# Volume per atom and density for a set of crystals that contain gold

This section reports the volume per atom and density of 10 crystals that contain gold. The values were computed at the PET-OMat-S level using UPET 0.3.1.

| crystal | structure | volume per atom (Å³) | density (g/cm³) |
|---|---|---|---|
| AgAu2Sn | Heusler | 19.831 | 13.0 |
| Ag2AuGe | F-43m | 18.162 | 11.1 |
| Ni4CuAuSn2 | R-3m | 14.082 | 10.8 |
| Ga2NiAu | P3m1 | 15.747 | 10.4 |
| TiAlAu | P6_3/mmc | 16.468 | 9.1 |
| Na2AuPdPb2 | F222 | 24.185 | 8.7 |
| Ga4CdAu | Pmn2_1 | 20.398 | 8.0 |
| AuSbS2 | R-3m | 21.028 | 7.6 |
| AuTe2Cl | Cmcm | 28.351 | 7.1 |
| Ca3Ag2AuSb2P | Pm | 23.427 | 6.4 |

In general, the volume per atom falls as the density rises, though not in every case. The tendency does not hold for AgAu2Sn and Ga2NiAu. Of the two, AgAu2Sn has the higher density, at 13.0 g/cm³ compared with 10.4 g/cm³. Its volume per atom, however, is larger: 19.831 Å³ compared with 15.747 Å³. The density of AgAu2Sn exceeds that of Ga2NiAu despite its larger volume per atom. The explanation lies in the mean atomic mass. For AgAu2Sn it is 155 u, and for Ga2NiAu it is 99 u. Density is this mass divided by the volume per atom, so the heavier atoms of AgAu2Sn account for the difference. The density ranges from 6.4 g/cm³ for Ca3Ag2AuSb2P to 13.0 g/cm³ for AgAu2Sn.